**Carbon-doped crystals compared by change in volume per atom, distance to the site's neighbours and substitution energy**

Here are 10 carbon-doped crystals, with their change in volume per atom, distance to the site's neighbours and substitution energy as calculated with r2SCAN using VASP 6.6.1.

\begin{tabular}{lrrrrr}
\hline
crystal & crystal structure & defect & change in volume (\%) & mean distance to neighbours (Å) & substitution energy (eV) \\
\hline
Ti8N5 & P-4m2 & C-doped, cell of 26 atoms & 0.76 & 2.112 & 1.94 \\
GeN2 & Pa-3 & C-doped, cell of 24 atoms & 1.29 & 1.423 & 1.57 \\
Sc3InN4 & Pmmm & C-doped, cell of 32 atoms & 0.72 & 2.312 & 3.63 \\
Sr2BrN & R-3m & C-doped, cell of 28 atoms & 1.50 & 2.725 & 3.63 \\
NiWP & P-62m & C-doped, cell of 27 atoms & -1.73 & 2.028 & 2.50 \\
Sc3ZrN4 & Pm-3m & C-doped, cell of 32 atoms & 0.69 & 2.263 & 2.95 \\
YSc4GaN6 & P2/m & C-doped, cell of 24 atoms & 1.22 & 2.288 & 4.15 \\
In3P2N & Pm & C-doped, cell of 24 atoms & 0.42 & 2.209 & 2.22 \\
ZnSnN2 & R3m & C-doped, cell of 28 atoms & 0.30 & 2.091 & 2.00 \\
TaNb2N3 & Cmcm & C-doped, cell of 24 atoms & 0.30 & 2.204 & 1.19 \\
\hline
\end{tabular}

Where the distance to the site's neighbours is larger, the substitution energy is mostly higher too. C-doped TaNb2N3 and C-doped NiWP go against this tendency. C-doped TaNb2N3 has the larger distance to the site's neighbours (2.204 Å against 2.028 Å), yet its substitution energy is lower than that of C-doped NiWP: 1.19 eV compared with 2.50 eV. C-doped Sr2BrN tops the list for distance to the site's neighbours with 2.725 Å, while C-doped GeN2 comes last with 1.423 Å.

In these figures, the defects carry no charge, and atoms are exchanged with the pure elements.